# Films with (010) faces: minimum direct gap, electron affinity and surface energy

For 7 films with (010) faces we computed the minimum direct gap, electron affinity and surface energy at the PBEsol level in GPAW. The results are given in the following table.

```
crystal	crystal structure	film	minimum direct gap (eV)	electron affinity (eV)	surface energy (J/m²)
ZnCl2(010)	Pna2_1	11.7 Å	3.5	3.885	0.34
Zn2NCl(010)	Pna2_1	10.9 Å	2.3	4.167	0.77
TiSiN2O(010)	Cc	5.8 Å	2.0	3.327	1.59
Zn5HgTe6(010)	Cm	19.5 Å	1.2	3.858	0.33
Bi2Sb2Te3Se3(010)	C2/m	8.4 Å	0.7	4.146	0.40
AlIn2Sb2As(010)	Imm2	19.9 Å	0.4	4.250	0.46
In6Sb2AsP3(010)	Cm	19.5 Å	0.3	4.367	0.47
```

Of all the crystals listed, TiSiN2O(010) has the highest surface energy at 1.59 J/m², while Zn5HgTe6(010) has the lowest at 0.33 J/m². The electron affinity and the surface energy appear unrelated in this table, at least in any clear way.